## Summary of effective electron mass, density and volume per atom across crystals of three elements

You'll find 9 crystals of three elements listed below together with their effective electron mass, density and volume per atom, each calculated with PBE using VASP.

| crystal | structure | electron mass (mₑ) | density (g/cm³) | volume per atom (Å³) |
|---|---|---|---|---|
| Rb5NaSe3 | P-62m | 0.264 | 3.0 | 42.7 |
| Al7As3P4 | R3m | 0.330 | 2.9 | 22.0 |
| LiCdF3 | cubic perovskite | 0.499 | 3.4 | 17.2 |
| Li3GeC2 | Imm2 | 0.798 | 2.1 | 15.4 |
| Na5LiF6 | P-3m1 | 0.617 | 2.7 | 12.2 |
| Sc5InN6 | P2/m | 0.280 | 5.0 | 11.8 |
| Mg3BeO4 | Cm | 0.375 | 2.8 | 10.8 |
| Li2CO3 | P6_3/m | 1.252 | 2.2 | 9.3 |
| YH3O3 | P6_3/m | 0.554 | 3.8 | 8.8 |

Of all the crystals here, Li2CO3 has the largest effective electron mass (1.252 mₑ) and Rb5NaSe3 the smallest (0.264 mₑ). On the whole, crystals with a larger effective electron mass have a lower density, though not without exceptions. There are exceptions, such as YH3O3 compared with Al7As3P4. The effective electron mass is larger for YH3O3, at 0.554 mₑ rather than 0.330 mₑ, and yet the density is higher, at 3.8 g/cm³ rather than 2.9 g/cm³. If you take the 4 crystals that contain lithium, their mean effective electron mass comes to 0.791 mₑ, against 0.361 mₑ for the remainder.